**Minimum direct gap, ionisation energy and electron affinity of films with (0001) faces**

Below you'll find 11 films with (0001) faces with their minimum direct gap, ionisation energy and electron affinity. These are calculated values. The method was r2SCAN, run in the unnamed code.

```
crystal         crystal structure              film  minimum direct gap (eV)  ionisation energy (eV)  electron affinity (eV)
Y2O3(0001)                  P-3m1            17.4 Å                      4.9                   6.569                     1.7
MgGeO3(0001)                  R-3             9.3 Å                      4.7                   5.851                     1.3
GeO2(0001)                 P3_221            11.4 Å                      4.6                   8.698                     4.3
Sc2O3(0001)                 P-3m1            11.1 Å                      4.5                   7.298                     2.9
C(0001)                  P6_3/mmc  10.4 Å, H-capped                      2.8                   3.253                     0.4
SnO2(0001)                 P3_221             8.4 Å                      2.4                   7.714                     5.3
GaInO3(0001)                  R-3            19.1 Å                      2.3                   6.261                     3.9
In2O3(0001)                  R-3c             7.3 Å                      2.1                   6.734                     4.6
BaMo3Te3(0001)             P6_3/m             4.6 Å                      1.1                   4.805                     3.7
Ge3N4(0001)                P6_3/m             4.6 Å                      0.8                   6.310                     5.6
Sn3N4(0001)                P6_3/m             6.9 Å                      0.6                   6.063                     5.4
```

Electron affinity and minimum direct gap mostly move in opposite directions. Where the electron affinity is larger, the minimum direct gap is usually smaller. Against this, SnO2(0001) has a larger electron affinity than BaMo3Te3(0001) (5.3 eV against 3.7 eV). Its minimum direct gap, 2.4 eV, is larger than that of BaMo3Te3(0001), 1.1 eV. Likewise, Y2O3(0001) and C(0001) do not follow it. For electron affinity, Y2O3(0001) comes out at 1.7 eV and C(0001) at 0.4 eV, so Y2O3(0001) has the larger electron affinity. For minimum direct gap, Y2O3(0001) gives 4.9 eV and C(0001) gives 2.8 eV, so the minimum direct gap of Y2O3(0001) is larger.